**Gap between filled and empty levels, change in volume per atom and substitution energy across zinc-doped crystals that contain selenium**

So what we're looking at is gap between filled and empty levels, change in volume per atom and substitution energy for 7 zinc-doped crystals that contain selenium, all calculated with PBEsol in VASP.

| crystal | crystal structure | defect | gap between filled and empty levels (eV) | change in volume (%) | substitution energy (eV) |
|---|---|---|---|---|---|
| CaCu2SnSe4 | I-4 | Zn-doped, cell of 32 atoms | 0.00 | 1.4 | -0.41 |
| GaCuSe2 | I-42d | Zn-doped, cell of 32 atoms | 0.00 | -0.3 | 0.21 |
| Mg2Cd4TeSe5 | P3m1 | Zn-doped, cell of 48 atoms | 0.24 | -0.6 | 1.25 |
| Cd3TeSeS | P3m1 | Zn-doped, cell of 36 atoms | 0.00 | -1.2 | 0.07 |
| MgCd5TeSe5 | Cm | Zn-doped, cell of 36 atoms | 0.55 | -1.3 | -0.08 |
| Cd2SeS | P3m1 | Zn-doped, cell of 32 atoms | 0.67 | -1.4 | -0.25 |
| CdSe | zinc blende | Zn-doped, cell of 32 atoms | 0.50 | -1.5 | -0.14 |

If you sort by gap between filled and empty levels, the change in volume per atom mostly goes down, so a larger gap between filled and empty levels tends to come with a smaller change in volume per atom. If you compare Zn-doped Mg2Cd4TeSe5 with Zn-doped Cd3TeSeS, it goes against the trend. Zn-doped Mg2Cd4TeSe5 has the larger gap between filled and empty levels (0.24 eV against 0.00 eV), and still its change in volume per atom (-0.6 %) is larger than that of Zn-doped Cd3TeSeS (-1.2 %). The energies below are for neutral defects, with atoms exchanged with the pure elements.